**Crystals that contain lead: density of states near the Fermi level, degree of spin polarisation near the Fermi level and maximum atomic spin moment**

For 6 crystals that contain lead, the density of states near the Fermi level, degree of spin polarisation near the Fermi level and maximum atomic spin moment were calculated with PBEsol using FLEUR MaX-R8.1, and the results are collected in the table below. Each crystal structure was first relaxed with PBE, and the calculations were then performed on the relaxed structures.

```
crystal,structure,DOS within 0.2 eV of the Fermi level (states/eV per atom),degree of spin polarisation (%),max. spin moment of an atom (μB)
NbRuPb2O6,P4/mmm,0.3,36.93,0.71
TiAl2PbO6,P-3m1,0.3,47.13,0.20
RuPbO3,R3m,0.6,7.70,0.97
CrPbO3,cubic perovskite,0.6,99.87,1.84
La2FeMoPb2,P-4m2,1.4,23.74,2.32
Co6PbSb,P4/mmm,1.7,78.38,1.10
```

The largest maximum atomic spin moment here is that of La2FeMoPb2, 2.32 μB, and the smallest is found for TiAl2PbO6, 0.20 μB. The maximum atomic spin moment and the density of states near the Fermi level broadly move together. A crystal with a larger maximum atomic spin moment will usually have a higher density of states near the Fermi level, though not always. Compare CrPbO3 with Co6PbSb: CrPbO3 has the larger maximum atomic spin moment (1.84 μB against 1.10 μB) but the lower density of states near the Fermi level (0.6 states/eV per atom against 1.7 states/eV per atom).